For 12 crystals that contain cobalt, the Debye temperature, Young's modulus and longitudinal speed of sound were calculated with PBE. The program used was VASP. The table below shows the results.

<table>
<tr><th>crystal</th><th>structure</th><th>elastic Debye temperature (K)</th><th>Young's modulus (GPa)</th><th>longitudinal speed of sound (km/s)</th></tr>
<tr><td>KCoF3</td><td>cubic perovskite</td><td>370.79</td><td>70.73</td><td>5.4</td></tr>
<tr><td>MgCo2O4</td><td>Pmmn</td><td>463.08</td><td>119.44</td><td>6.6</td></tr>
<tr><td>CoCu3</td><td>Cu3Au type</td><td>352.02</td><td>135.86</td><td>4.9</td></tr>
<tr><td>Al2CoCu</td><td>Heusler</td><td>472.55</td><td>166.93</td><td>6.3</td></tr>
<tr><td>CoCu</td><td>WC type</td><td>399.73</td><td>171.82</td><td>5.3</td></tr>
<tr><td>Al2CoCu</td><td>P4/mmm</td><td>491.70</td><td>178.44</td><td>6.3</td></tr>
<tr><td>MgCo2O4</td><td>spinel</td><td>592.59</td><td>192.37</td><td>7.6</td></tr>
<tr><td>CoSi2</td><td>I4/mmm</td><td>544.37</td><td>194.71</td><td>7.1</td></tr>
<tr><td>Zr4Co4Sb3As</td><td>P-43m</td><td>395.50</td><td>196.87</td><td>5.6</td></tr>
<tr><td>Al4CoRu3</td><td>Im-3m</td><td>529.73</td><td>268.74</td><td>6.7</td></tr>
<tr><td>Al2FeCo</td><td>Heusler</td><td>648.99</td><td>293.99</td><td>7.5</td></tr>
<tr><td>Al4Co3Ru</td><td>Im-3m</td><td>619.30</td><td>301.86</td><td>7.3</td></tr>
</table>

The table shows a tendency for the Debye temperature to increase with the Young's modulus. Some crystals do not fit this tendency. The tendency does not hold for Zr4Co4Sb3As and Al2CoCu (Heusler). For Zr4Co4Sb3As, the Young's modulus is 196.87 GPa and the Debye temperature is 395.50 K. For Al2CoCu (Heusler), they are 166.93 GPa and 472.55 K. So Zr4Co4Sb3As has the higher Young's modulus but the lower Debye temperature. The highest Young's modulus in the table belongs to Al4Co3Ru (301.86 GPa), and the lowest to KCoF3 (70.73 GPa).